The minimum direct gaps given here for 8 crystals that contain strontium were obtained by calculation, with r2SCAN as the method and Quantum ESPRESSO 7.5 as the code. A prior relaxation with PBEsol provided the crystal structures on which these calculations are based. The mean atomic mass is not a calculated result. It follows directly from the chemical formula.

| crystal | mean atomic mass (u) | minimum direct gap (eV) |
|---|---|---|
| Sr2ZrHfO6 (Amm2) | 54 | 4.33 |
| SrCl2 (fluorite) | 53 | 6.03 |
| Ba2SrZr3O9 (Cmmm) | 52 | 4.08 |
| BaSrZr2O6 (Cmmm) | 50 | 4.01 |
| Sr2H2BrCl (P4mm) | 49 | 4.38 |
| Sr3TiO5 (I4/mcm) | 43 | 3.47 |
| BaSrTi2O6 (I4mm) | 42 | 2.38 |
| SrCaTi2O6 (P4mm) | 32 | 3.04 |

The two properties tend to move together: where the mean atomic mass is higher, the minimum direct gap is usually larger too. The tendency does not hold for Ba2SrZr3O9 and Sr2H2BrCl. Here the crystal with the higher mean atomic mass is Ba2SrZr3O9 (52 u against 49 u), but the minimum direct gap of Ba2SrZr3O9 (4.08 eV) is smaller than that of Sr2H2BrCl (4.38 eV). The largest minimum direct gap in this set belongs to SrCl2 (6.03 eV), and the smallest minimum direct gap belongs to BaSrTi2O6 (2.38 eV). For the 3 entries that contain titanium, the minimum direct gap averages 2.96 eV, compared with 4.57 eV for all other entries.

Calculations of this kind do not show whether all of these crystals can be made, and some of them exist only on paper.